Each row of the table belongs to one of 8 crystals of space group Fm-3m and gives elastic constant C12 and transverse speed of sound, calculated with PBE in VASP 6.6.1.

| crystal | C12 (GPa) | transverse speed of sound (km/s) |
|---|---|---|
| CaTa2O6 | 74.80 | 4.02 |
| Ca6SnPbO2 | 28.55 | 3.20 |
| Ba6SnPbO2 | 19.66 | 2.10 |
| Cs2GeF6 | 11.20 | 1.24 |
| Rb2WCl6 | 8.26 | 1.22 |
| Cs2AlAgBr6 | 20.81 | 1.13 |
| Rb2WBr6 | 7.75 | 1.02 |
| Rb2WI6 | 7.44 | 0.91 |

CaTa2O6 shows the highest elastic constant C12 here (74.80 GPa), Rb2WI6 the lowest (7.44 GPa). A tendency is clear: where the elastic constant C12 is higher, the transverse speed of sound is mostly higher too. Against the trend, the transverse speed of sound of Cs2AlAgBr6 (1.13 km/s) is lower than that of Cs2GeF6 (1.24 km/s), even though the elastic constant C12 of Cs2AlAgBr6 is higher, 20.81 GPa against 11.20 GPa. Step by step down the group, the elastic constant C12 goes down: Rb2WCl6 8.26 GPa, Rb2WBr6 7.75 GPa, Rb2WI6 7.44 GPa.